### Calculated values: electron affinity, band gap and ionisation energy of films with (110) faces that contain nitrogen

Here are electron affinity, band gap and ionisation energy of 9 films with (110) faces that contain nitrogen. Every number comes from an r2SCAN calculation in VASP 6.6.1. Geometries come from an earlier relaxation with PBE.

```
crystal          crystal structure                    film  electron affinity (eV)  band gap (eV)  ionisation energy (eV)
BN(110)                zinc blende                   3.8 Å                    5.44          1.046                    6.48
GaN(110)               zinc blende                   6.4 Å                    4.17          1.844                    6.01
Ge6As2N4O3(110)                  –  9 Å, As at the surface                    5.11          0.528                    5.64
GaInN2(110)                  I-42d                   6.8 Å                    4.55          1.040                    5.59
ScB2N3(110)                   C2/m                   7.6 Å                    2.58          2.527                    5.11
Ge6Sb2N4O3(110)                  –  9 Å, Sb at the surface                    4.52          0.524                    5.04
AlN(110)                 rock salt                  12.9 Å                    3.23          1.513                    4.75
ScAlN2(110)                 P4/mmm                   6.5 Å                    2.10          1.670                    3.77
YScN2(110)                  P4/mmm                  21.3 Å                    2.94          0.409                    3.35
```

Electron affinity ranges from 2.10 eV for ScAlN2(110) to 5.44 eV for BN(110). Sorting by ionisation energy roughly sorts by electron affinity as well, with a higher ionisation energy usually meaning a larger electron affinity. Compare GaN(110) with GaInN2(110): ionisation energy 6.01 eV against 5.59 eV, so GaN(110) has the higher ionisation energy. Its electron affinity, 4.17 eV, is still smaller than the 4.55 eV of GaInN2(110). With ionisation energy at 5.11 eV and 5.04 eV, ScB2N3(110) and Ge6Sb2N4O3(110) are almost equal there, yet their electron affinity differs: 2.58 eV against 4.52 eV. 3 of the crystals contain scandium. Their mean electron affinity is 2.54 eV, compared with 4.50 eV for the rest.